### Table of product of resistivity and mean free path and volume per atom: crystals of space group Fm-3m

The table below lists the product of resistivity and mean free path and volume per atom of 12 crystals of space group Fm-3m, all calculated with PBEsol in GPAW 26.7.0.

```
crystal	resistivity × mean free path (×10⁻¹⁶ Ω m²)	volume per atom (Å³)
Rb3Na	31.07	70.12
K3Li	23.54	55.06
RbNa3	21.80	47.08
Sr3Li	23.20	45.54
KLi3	14.41	31.97
SrLi3	12.89	29.55
Ta3W	4.90	17.09
Nb3Mo	4.86	16.80
TaW3	8.71	16.08
NbMo3	6.96	15.75
TiZn3	14.95	14.14
AlCu3	7.10	12.06
```

There is a general tendency in the table for a larger product of resistivity and mean free path to go with a larger volume per atom, although it does not hold for every pair. Compare TiZn3 and Ta3W. Although TiZn3 has the larger product of resistivity and mean free path (14.95 ×10⁻¹⁶ Ω m², with 4.90 ×10⁻¹⁶ Ω m² for Ta3W), its volume per atom is smaller, at 14.14 Å³ against 17.09 Å³.

The same happens with AlCu3 and Nb3Mo. With 7.10 ×10⁻¹⁶ Ω m² for AlCu3 against 4.86 ×10⁻¹⁶ Ω m² for Nb3Mo, AlCu3 has the larger product of resistivity and mean free path, and still its volume per atom (12.06 Å³) is smaller than that of Nb3Mo (16.80 Å³). The largest product of resistivity and mean free path in the table belongs to Rb3Na (31.07 ×10⁻¹⁶ Ω m²), and the smallest to Nb3Mo (4.86 ×10⁻¹⁶ Ω m²).